Calculated values (PBEsol, VASP) of the minimum direct gap, electron affinity and ionisation energy are tabulated for 8 films with (10-10) faces.

```
crystal            crystal structure             film  minimum direct gap (eV)  electron affinity (eV)  ionisation energy (eV)
Sn(10-10)                   P6_3/mmc  8.0 Å, H-capped                      0.6                   3.941                   4.549
Zn2CdSe3(10-10)               P6_3mc           10.6 Å                      1.3                   4.238                   5.554
ScGaO3(10-10)               P6_3/mmc            8.6 Å                      2.0                   3.846                   5.274
ScAl3In2N6(10-10)               P31m            9.8 Å                      1.7                   3.837                   5.482
ZrSiC2(10-10)                 P6_3mc            8.5 Å                      0.5                   2.948                   3.172
GaSb(10-10)                 wurtzite           14.9 Å                      0.5                   4.070                   4.438
AlP(10-10)                  wurtzite           10.0 Å                      1.8                   3.982                   5.714
InN(10-10)                  wurtzite           12.2 Å                      0.2                   4.977                   5.191
```

AlP(10-10) has the highest ionisation energy (5.714 eV) and ZrSiC2(10-10) the lowest ionisation energy (3.172 eV). The ionisation energy and the minimum direct gap tend to increase together. An exception is Zn2CdSe3(10-10): its ionisation energy is higher than that of ScGaO3(10-10) (5.554 eV against 5.274 eV), yet its minimum direct gap is smaller (1.3 eV against 2.0 eV). ScGaO3(10-10) and InN(10-10) have nearly the same ionisation energy (5.274 eV and 5.191 eV) but clearly different minimum direct gaps (2.0 eV and 0.2 eV).